**Crystals of space group C222 that contain oxygen: lattice parameter c, maximum zone-centre phonon frequency without LO shift and shear modulus**

All lattice parameter c, maximum zone-centre phonon frequency without LO shift and shear modulus values in the following table come from MACE-MPA-0 calculations in MACE. The table covers 14 crystals of space group C222 that contain oxygen.

```
crystal,c (Å),"max. phonon at Γ, no LO shift (cm⁻¹)",shear modulus (GPa)
HfSiGe2O8,5.3148,839,78.8
ZrHfGe2O8,5.4753,800,58.4
Ti3NbO8,5.4952,621,40.1
HfNbGe2O8,5.5312,744,44.5
HfTaGe2O8,5.5330,783,54.4
Zr2HfSiO8,5.5554,796,50.3
Hf2TiRuO8,5.6287,741,50.0
ZrHfMo2O8,5.6787,711,35.3
HfTiNb2O8,5.6858,567,33.1
ZrHf3O8,5.7020,702,42.6
Zr3HfO8,5.7486,688,35.0
ZrHfNb2O8,5.7781,618,32.3
Ge3Sn9O16,6.0497,546,20.5
Ti2NbO6,6.6660,725,11.0
```

In most cases, the crystals whose lattice parameter c is larger are those whose shear modulus is lower. Compare Zr2HfSiO8 with Ti3NbO8: with lattice parameter c values of 5.5554 Å and 5.4952 Å, the lattice parameter c of Zr2HfSiO8 is larger. Its shear modulus, however, is higher, at 50.3 GPa against 40.1 GPa. The 11 crystals that contain hafnium have a mean shear modulus of 46.8 GPa. For the others the mean is 23.9 GPa. The shear modulus ranges from 11.0 GPa for Ti2NbO6 up to 78.8 GPa for HfSiGe2O8.